**Lattice parameter c and refractive index of crystals of space group I4_1/a that contain oxygen**

The table lists the lattice parameter c and refractive index of 8 crystals of space group I4_1/a that contain oxygen, calculated with PBE in VASP.

```
crystal   c (Å)  long-wavelength refractive index
RbIO4    13.453                               1.6
KIO4     12.971                               1.6
NaIO4    12.208                               1.8
CaMoO4   11.574                               2.0
CaWO4    11.524                               1.9
YVO4     11.301                               2.2
LuVO4    11.035                               2.3
HfTiO4   10.485                               2.4
```

- Crystals that contain iodine (3 in the table) average 1.7 in refractive index, the remaining ones 2.2.
- Where the lattice parameter c is larger, the refractive index is mostly lower.
- Against this, CaMoO4 has a larger lattice parameter c than CaWO4 (11.574 Å against 11.524 Å) but a higher refractive index (2.0 against 1.9).